We consider 18 films that contain tungsten. Their surface energy and mean nearest-neighbour distance were calculated at the PET-OMAD-S level with UPET and are listed in the table.

| crystal | crystal structure | film | surface energy (J/m²) | mean nearest-neighbour distance (Å) |
|---|---|---|---|---|
| RuWO4(010) | Cmmm | 10.3 Å | 1.2 | 1.944 |
| TiWO5(100) | Pmn2_1 | 3.8 Å | 0.5 | 1.783 |
| WSiGe(100) | Cmmm | 4.7 Å | 1.9 | 2.572 |
| TiWO4(100) | I-4m2 | 7.8 Å | 1.1 | 1.885 |
| Ta5W4Mo(101) | P4/mmm | 12.6 Å | 3.5 | 2.696 |
| HfWCN(11-20) | P3m1 | 4.5 Å | 2.8 | 2.067 |
| W3MoSi8(010) | Cmmm | 3.9 Å | 2.5 | 2.552 |
| WP(001) | Pnma | 12.5 Å | 2.4 | 2.441 |
| CuW(110) | P4/mmm | 3.7 Å | 2.4 | 2.473 |
| TiTa2W3(100) | P2/m | 11.2 Å | 3.2 | 2.650 |
| HfWN2(11-20) | P-6m2 | 5.5 Å | 1.1 | 2.112 |
| TiW(010) | Cmmm | 6.8 Å | 2.5 | 2.667 |
| Ta2W2Mo3(110) | C2/m | 4.4 Å | 3.2 | 2.510 |
| W5Mo2(100) | Fmmm | 4.8 Å | 4.1 | 2.560 |
| W3Mo(010) | P2_1/m | 6.7 Å | 3.4 | 2.670 |
| V2WGe6(001) | C222 | 13.3 Å | 1.4 | 2.543 |
| NbWMo(010) | Fmm2 | 9.0 Å | 2.9 | 2.689 |
| WSi2(001) | I4/mmm | 11.7 Å | 2.5 | 2.555 |

The surface energy and the mean nearest-neighbour distance broadly rise together: a higher surface energy usually goes with a larger mean nearest-neighbour distance. Compared with WSiGe(100), HfWCN(11-20) has a higher surface energy (2.8 J/m² versus 1.9 J/m²) but a mean nearest-neighbour distance that is smaller (2.067 Å versus 2.572 Å), contrary to the general tendency. One more departure from the trend concerns W5Mo2(100) and NbWMo(010), where the crystal with the higher surface energy, W5Mo2(100) at 4.1 J/m² against 2.9 J/m², does not have the expected mean nearest-neighbour distance: its value of 2.560 Å is smaller than the 2.689 Å found for NbWMo(010). Averaged over the 3 crystals that contain oxygen, the surface energy is 0.9 J/m². For the remaining crystals, the average is 2.7 J/m².